For 9 crystals that contain silicon, the maximum lasting d-shell moment and Sommerfeld coefficient were calculated with PBEsol+DMFT in w2dynamics and are given in the table. The geometries used here come from an earlier relaxation with PBEsol. The calculations assume a paramagnet at 600 K. The mean atomic mass is given by the composition and needs no calculation.

```
crystal               max. lasting moment of a d shell (μB)  Sommerfeld coefficient γ (mJ/(K²·mol of atoms))  mean atomic mass (u)
Fe6SiSn2 (P-62m)                                        1.9                                           45.012                    67
Fe6SiGeSn (P-6)                                         1.8                                           34.016                    62
Fe6SiGeB (P-6)                                          1.5                                           24.563                    50
Fe6Si2B (P-62m)                                         1.4                                           20.325                    45
Co2ReSi (Heusler)                                       0.4                                            5.108                    83
Ni2Si (antifluorite)                                    0.1                                            2.243                    48
WMoSi2C4 (P3m1)                                         0.2                                            1.213                    48
CaCo2Si2 (I4/mmm)                                       0.1                                            1.097                    43
HfMoSi2C4 (P3m1)                                        0.1                                            0.584                    47
```

Crystals that contain iron, 4 in number, have a mean maximum lasting d-shell moment of 1.6 μB, while the rest average 0.2 μB. A larger Sommerfeld coefficient mostly goes with a larger maximum lasting d-shell moment in this table. Ni2Si has a larger Sommerfeld coefficient than WMoSi2C4, 2.243 mJ/(K²·mol of atoms) against 1.213 mJ/(K²·mol of atoms). Its maximum lasting d-shell moment is nevertheless smaller, 0.1 μB against 0.2 μB.